Crystals that contain nitrogen: minimum direct gaps

The table lists the minimum direct gaps of 11 crystals that contain nitrogen, calculated with HSE06@PBE in GPAW 26.7.0. The structures used here come from an earlier relaxation with r2SCAN+D3(BJ). The mean atomic mass is obtained from the formula alone and is not an outcome of the calculations.

| crystal | structure | minimum direct gap (eV) | mean atomic mass (u) |
|---|---|---|---|
| GaB3PN3 | P3m1 | 1.02 | 22 |
| AlB3PN3 | P3m1 | 1.24 | 17 |
| B2AsN | Amm2 | 1.49 | 28 |
| B3PN2 | Amm2 | 1.50 | 15 |
| InB3PN3 | Pmm2 | 1.51 | 28 |
| Al3PN2 | Amm2 | 1.52 | 23 |
| Al4B4AsN7 | Pmm2 | 2.16 | 20 |
| AlB3PN3 | Pmm2 | 2.60 | 17 |
| GaB3PN3 | Pmm2 | 2.62 | 22 |
| AlB2N3 | R32 | 2.72 | 15 |
| ZrBrN | Pmmn | 3.12 | 62 |

- Here the minimum direct gap and the mean atomic mass do not vary together in any recognizable way.
- Averaged over the 7 crystals that contain phosphorus, the minimum direct gap is 1.72 eV, compared with 2.37 eV for the rest.
- The minimum direct gap is largest for ZrBrN (3.12 eV) and smallest for GaB3PN3 (P3m1) (1.02 eV).
- The members of the series AlB3PN3 (Pmm2) 2.60 eV, GaB3PN3 (Pmm2) 2.62 eV, InB3PN3 1.51 eV differ in a single element, taken from successive periods of one group. Their minimum direct gaps go up at some steps and down at others.